Computed formation energy and mean nearest-neighbour distance for a set of crystals of space group P4_2/mmc

Calculated values of formation energy and mean nearest-neighbour distance are reported here for 11 crystals of space group P4_2/mmc. They were obtained with GPAW at the r2SCAN level. We note that the mean atomic mass follows from the composition and was not computed.

| crystal | mean atomic mass (u) | formation energy (eV/atom) | mean nearest-neighbour distance (Å) |
|---|---|---|---|
| MnPtSb | 123.9 | -0.43 | 2.72 |
| PtS | 113.6 | -0.57 | 2.32 |
| TlAuPd2 | 153.5 | -0.18 | 2.84 |
| ZrH | 46.1 | -0.50 | 2.04 |
| MnPtGe | 107.5 | -0.42 | 2.60 |
| MnPtBi | 153.0 | -0.24 | 2.79 |
| MnPtSn | 122.9 | -0.48 | 2.71 |
| SnS | 75.4 | -0.15 | 2.68 |
| InAuPd2 | 131.2 | -0.42 | 2.78 |
| PdS | 69.2 | -0.47 | 2.33 |
| PbS | 119.6 | -0.24 | 2.83 |

The mean nearest-neighbour distance and the mean atomic mass are positively correlated in this set, in that a larger mean nearest-neighbour distance usually goes together with a higher mean atomic mass. The trend does not hold for SnS and PtS. The mean nearest-neighbour distance is larger for SnS (2.68 Å) than for PtS (2.32 Å), but the mean atomic mass of SnS, 75.4 u, is lower than the 113.6 u of PtS. Although the mean nearest-neighbour distance is nearly identical for PtS (2.32 Å) and PdS (2.33 Å), their mean atomic masses differ markedly, at 113.6 u and 69.2 u. TlAuPd2 shows the largest mean nearest-neighbour distance of all entries, 2.84 Å. At the other end of the range lies ZrH, with 2.04 Å.